A comparison of maximum atomic spin moment and gap between filled and empty levels among point defects in crystals that contain zinc

The entries of the following table give the maximum atomic spin moment and gap between filled and empty levels of 7 point defects in crystals that contain zinc, as computed with DD-r2SCANH in VASP. All structures entering these calculations had previously been relaxed with r2SCAN.

| crystal | crystal structure | defect | max. spin moment of an atom (μB) | gap between filled and empty levels (eV) |
|---|---|---|---|---|
| ZnO | zinc blende | Co-doped, cell of 32 atoms | 2.67 | 1.80 |
| ZnS | wurtzite | 25% Cr | 3.82 | 0.00 |
| InGaZnO4 | R3m | Mg-doped, cell of 28 atoms | 0.11 | 0.00 |
| ZnSnP2 | I-42d | Nb-doped, cell of 32 atoms | 0.65 | 0.48 |
| ZnAg2SiTe4 | I-4 | Bi-doped, cell of 40 atoms | 0.16 | 0.66 |
| ZnSe | zinc blende | Fe-doped, cell of 54 atoms | 3.53 | 2.77 |
| ZnSiN2 | I-42d | Cu-doped, cell of 40 atoms | 0.68 | 3.20 |

Neither a rising nor a falling tendency of the gap between filled and empty levels with the maximum atomic spin moment can be made out in these data. The two ends of the range in maximum atomic spin moment are marked by ZnS with 25% Cr, with 3.82 μB, and by Mg-doped InGaZnO4, with 0.11 μB.